This section reports calculated surface energy and mean nearest-neighbour distance for 12 films with (100) faces. All values were obtained with PBEsol as implemented in VASP 6.6.1.

| crystal | crystal structure | film | surface energy (J/m²) | mean nearest-neighbour distance (Å) |
|---|---|---|---|---|
| WMoSi4(100) | C2/m | 8.1 Å | 2.580 | 2.5469 |
| Hf2Cu(100) | I4/mmm | 7.8 Å | 2.281 | 2.7438 |
| Ti2VMoN2(100) | Imm2 | 8.0 Å | 2.101 | 1.9700 |
| RuWO4(100) | Cmmm | 10.1 Å | 1.728 | 1.9223 |
| PdPtSi(100) | I-4m2 | 12.1 Å | 1.472 | 2.4125 |
| Y2AlSi2(100) | Immm | 4.1 Å | 1.460 | 2.6528 |
| HfSiO4(100) | P4/nbm | 7.5 Å | 0.968 | 1.7421 |
| SrPd2As2(100) | I4/mmm | 8.7 Å | 0.880 | 2.5987 |
| Pt2SiGe(100) | Pmma | 7.4 Å | 0.839 | 2.4556 |
| In5AsP2N2(100) | I-4m2 | 7.9 Å | 0.647 | 2.3029 |
| CdPbS2(100) | Pmn2_1 | 7.7 Å | 0.342 | 2.5119 |
| MgHg4S5(100) | I-4m2 | 4.1 Å | 0.248 | 2.4400 |

No clear relation between the mean nearest-neighbour distance and the surface energy can be seen in this table. Of the crystals in the table, Hf2Cu(100) has the largest mean nearest-neighbour distance at 2.7438 Å, and HfSiO4(100) the smallest at 1.7421 Å.